For 10 crystals of four elements, the density and mean nearest-neighbour distance were calculated with PET-OMAD-S, using UPET. The results are given in the following table. Unlike the other columns, the mean atomic mass was not calculated but derived from the formula.

```
crystal      structure  density (g/cm³)  mean nearest-neighbour distance (Å)  mean atomic mass (u)
Lu3In2Pt3Sn       Amm2            13.24                               2.8123                 162.1
CaZrIr6Si4      P6/mmm            12.31                               2.5280                 116.4
ZnCd3Cu4Ag4       Pmm2             9.38                               2.6237                  90.7
Ti2GaSeS2           C2             5.30                               2.4731                  51.4
KLaTi2O6         Fm-3m             5.19                               2.1097                  37.0
AlGaInAs3         Pmm2             4.93                               2.4809                  72.7
Al2In2AsP3        Fmm2             4.01                               2.4308                  56.4
Cs2MgAsI          Ima2             3.89                               3.0654                  98.4
KTiCuN2          P-4m2             3.83                               2.1616                  35.7
Cs2NaScCl6       Fm-3m             3.21                               2.7408                  54.6
```

A larger mean nearest-neighbour distance mostly goes together with a higher mean atomic mass in this table. One departure from this concerns Cs2NaScCl6 and CaZrIr6Si4. Although the mean nearest-neighbour distance of Cs2NaScCl6 is larger, at 2.7408 Å against 2.5280 Å, its mean atomic mass is lower, at 54.6 u against 116.4 u. Of all entries, Cs2MgAsI has the largest mean nearest-neighbour distance (3.0654 Å) and KLaTi2O6 the smallest (2.1097 Å). Whether each of these crystals can actually be prepared is not established by such calculations. Some are known only as computed structures.